Calculated Young's modulus and longitudinal speed of sound for crystals that contain germanium

The table lists Young's modulus and longitudinal speed of sound for 10 crystals that contain germanium. All values were calculated at the PET-OMat-S level with UPET.

<table>
<tr><th>crystal</th><th>Young's modulus (GPa)</th><th>longitudinal speed of sound (km/s)</th></tr>
<tr><td>W2Si3Ge (P2/m)</td><td>355</td><td>6.21</td></tr>
<tr><td>Co3Ni5Si3Ge (Pm)</td><td>201</td><td>6.14</td></tr>
<tr><td>Co2Pt2Si3Ge (Pm)</td><td>194</td><td>5.21</td></tr>
<tr><td>AlCo4Si3Ge4 (I-42m)</td><td>125</td><td>5.58</td></tr>
<tr><td>Si4GeSn (I-4m2)</td><td>112</td><td>6.00</td></tr>
<tr><td>Pd5PtGe3 (Amm2)</td><td>101</td><td>4.22</td></tr>
<tr><td>SiGe3Sn2 (P3m1)</td><td>80</td><td>4.35</td></tr>
<tr><td>GePb4C3 (P-4m2)</td><td>78</td><td>3.46</td></tr>
<tr><td>CoGe (CsCl type)</td><td>58</td><td>4.46</td></tr>
<tr><td>ZnAg2GeTe4 (I-4)</td><td>40</td><td>3.25</td></tr>
</table>

The highest Young's modulus in the table is that of W2Si3Ge (355 GPa), the lowest that of ZnAg2GeTe4 (40 GPa). In most cases, the higher the longitudinal speed of sound, the higher the Young's modulus. Si4GeSn and Co2Pt2Si3Ge do not follow this tendency. The longitudinal speed of sound of Si4GeSn is higher (6.00 km/s vs. 5.21 km/s), yet its Young's modulus is lower than that of Co2Pt2Si3Ge (112 GPa vs. 194 GPa). For W2Si3Ge and Co3Ni5Si3Ge, longitudinal speed of sound is nearly the same, 6.21 km/s and 6.14 km/s. Young's modulus, at 355 GPa and 201 GPa, is clearly different.